Calculated distance to the site's neighbours, substitution energy and change in volume per atom: zinc-doped crystals

Let me start with what is in the table: 13 zinc-doped crystals and their distance to the site's neighbours, substitution energy and change in volume per atom, each value from a SevenNet 0.13.0 calculation with SevenNet-l3i5.

```
crystal    crystal structure                                                               defect  mean distance to neighbours (Å)  substitution energy (eV)  change in volume (%)
GaBO3                   R-3c                                           Zn-doped, cell of 40 atoms                             1.81                      5.63                   2.5
Li2O                    R-3m  Zn-doped, +1.6% biaxial strain in the (111) plane, cell of 24 atoms                             2.08                      2.38                   4.2
Al4Bi2O9                Pbam                                           Zn-doped, cell of 30 atoms                             2.10                      5.64                   3.5
ScInSi2O7                 C2                                           Zn-doped, cell of 44 atoms                             2.20                      1.74                  -0.5
AlCu2BS4                 I-4                                           Zn-doped, cell of 32 atoms                             2.32                      1.05                   0.3
AlInAsP                  R3m                                           Zn-doped, cell of 28 atoms                             2.44                     -0.05                  -1.8
CrNiAs                 P-62m                                           Zn-doped, cell of 27 atoms                             2.46                      1.12                  -0.9
AlNiAg                  I4mm                                           Zn-doped, cell of 27 atoms                             2.67                      0.56                   1.1
CdS                rock salt                                           Zn-doped, cell of 32 atoms                             2.72                      0.07                  -0.2
W                        bcc                                           Zn-doped, cell of 32 atoms                             2.76                      1.11                  -0.2
TiAl2               I4_1/amd                                           Zn-doped, cell of 24 atoms                             2.82                      0.18                  -0.4
Al7Ga                   Cmmm                                           Zn-doped, cell of 32 atoms                             2.87                     -0.08                  -0.5
Nb3Ga                  Pm-3n                                           Zn-doped, cell of 32 atoms                             2.91                      0.58                  -0.1
```

Most of the time, the crystal with the higher substitution energy is the one with the smaller distance to the site's neighbours. One exception is Zn-doped W against Zn-doped AlInAsP: Zn-doped W has the higher substitution energy (1.11 eV against -0.05 eV), yet its distance to the site's neighbours is larger, 2.76 Å against 2.44 Å. Look also at Zn-doped Nb3Ga and Zn-doped CdS. With 0.58 eV against 0.07 eV, Zn-doped Nb3Ga has the higher substitution energy, but its distance to the site's neighbours of 2.91 Å is larger than the 2.72 Å of Zn-doped CdS, so this pair breaks the tendency as well.

Energies of the defects are for atoms exchanged with the pure elements, and the defects are neutral.